# Change in volume per atom and distance to the site's neighbours of point defects in crystals that contain zirconium

Each row holds one of 14 point defects in crystals that contain zirconium, together with its change in volume per atom and distance to the site's neighbours. The values come from PBE calculations run in Quantum ESPRESSO.

```
crystal     crystal structure                      defect  change in volume (%)  mean distance to neighbours (Å)
Zr2Hf3C5                 R-3m                       20% P                   7.9                           2.6447
Zr3C2                     R3m                      25% Si                   7.1                           2.8770
ZrN                 rock salt                     12.5% P                   6.8                           2.4848
ZrV2              cubic Laves                      25% Ta                   5.8                           2.6834
ZrO2                 P4_2/nmc  La-doped, cell of 24 atoms                   4.9                           2.4051
ZrNi2             cubic Laves   Y-doped, cell of 24 atoms                   1.3                           2.9739
ZrTiN                    Cmmm                     12.5% O                  -0.1                           2.2269
Ba3ZrRu2O9           P6_3/mmc  Pb-doped, cell of 30 atoms                  -0.2                           2.9364
ZrHfTi2Si8                 Cm   W-doped, cell of 24 atoms                  -0.3                           2.6858
MgZrCu2C2              P4/mmm                     12.5% N                  -0.8                           1.9012
ZrTa4C5                  R-3m                       25% W                  -1.3                           2.2098
Zr2SnC               P6_3/mmc                      25% Ge                  -2.0                           3.1420
ZrTaSi2                  R-3m  Mo-doped, cell of 28 atoms                  -2.2                           2.4935
ZrTi2Pb3O9               P4mm  Bi-doped, cell of 30 atoms                  -2.2                           2.3221
```

Between distance to the site's neighbours and change in volume per atom there is no evident trend across the listed crystals. At the top end of the distance to the site's neighbours range stands Zr2SnC with 25% Ge with 3.1420 Å. The bottom end is MgZrCu2C2 with 12.5% N with 1.9012 Å.